For 10 crystals that contain cobalt, the table gives the density and volume per atom. These are calculated values, obtained with CHGNet 0.3.0 in the chgnet package. The mean atomic mass column is derived from the formula and is not a computed property.

| crystal | structure | density (g/cm³) | volume per atom (Å³) | mean atomic mass (u) |
|---|---|---|---|---|
| LiCoO2 | R-3m | 4.94 | 8.2 | 24.47 |
| Co2NiPdO4 | P2/m | 6.88 | 10.5 | 43.37 |
| ScCoSi | Pnma | 4.99 | 14.6 | 43.99 |
| CrCoP | Pnma | 6.99 | 11.2 | 47.30 |
| Co3RuSi4 | R3 | 7.08 | 11.4 | 48.78 |
| Fe5Co3 | Im-3m | 8.24 | 11.5 | 57.00 |
| NbCo3 | Cu3Au type | 9.19 | 12.2 | 67.43 |
| InFeCo2 | Heusler | 8.96 | 13.4 | 72.13 |
| CoCu2Pd3Sn6 | P-3m1 | 8.61 | 19.6 | 101.46 |
| CoPt | R-3m | 15.50 | 13.6 | 127.01 |

The volume per atom spans a range from 8.2 Å³ for LiCoO2 up to 19.6 Å³ for CoCu2Pd3Sn6, which mark the smallest and largest values in the set. As a rough rule in this set, the larger the volume per atom, the higher the mean atomic mass, with some pairs breaking the pattern. A case that breaks the pattern is ScCoSi. Its volume per atom of 14.6 Å³ is larger than the 11.5 Å³ of Fe5Co3, and yet its mean atomic mass, at 43.99 u, is lower than the 57.00 u of Fe5Co3. With a volume per atom of 13.4 Å³, InFeCo2 is close to CoPt at 13.6 Å³. Their mean atomic masses are not close, though, at 72.13 u and 127.01 u.